Results for crystals of three elements: minimum direct gap and effective hole mass

For each of 14 crystals of three elements, the minimum direct gap and effective hole mass were calculated with LDA using SIESTA 5.4.2 and are given in the table below. Before these calculations, all structures had been relaxed with r2SCAN.

| crystal | minimum direct gap (eV) | hole mass (mₑ) |
|---|---|---|
| Al2SbAs (Pmm2) | 0.9 | 0.2 |
| Al2In3P5 (R3m) | 1.1 | 0.2 |
| AlInP2 (R3m) | 1.4 | 0.2 |
| Zn5PbTe6 (P3m1) | 1.1 | 0.3 |
| B2PN (Pmn2_1) | 0.8 | 0.4 |
| HfSiC2 (P6_3mc) | 1.1 | 0.4 |
| TaCu3Se4 (I-42m) | 0.6 | 0.6 |
| Hf3Ge3N8 (P-6) | 1.5 | 1.2 |
| ScInO3 (P6_3/mmc) | 2.3 | 1.4 |
| AlGa3O6 (R3) | 3.5 | 1.5 |
| K3BiCl6 (Fm-3m) | 3.8 | 1.5 |
| TaVO5 (Pmm2) | 1.2 | 2.3 |
| Na2SeO4 (Cmcm) | 3.4 | 3.0 |
| SnSiO4 (C222_1) | 2.9 | 3.3 |

The extremes of minimum direct gap are 3.8 eV for K3BiCl6 and 0.6 eV for TaCu3Se4. The effective hole mass and the minimum direct gap tend to rise together. Where the effective hole mass is larger, the minimum direct gap is mostly larger. The tendency does not hold for TaCu3Se4 and AlInP2. Although TaCu3Se4 has the larger effective hole mass, 0.6 mₑ against 0.2 mₑ, its minimum direct gap of 0.6 eV is smaller than the 1.4 eV of AlInP2. Averaged over the 5 crystals that contain oxygen, the minimum direct gap is 2.7 eV. Over the remaining crystals it is 1.4 eV.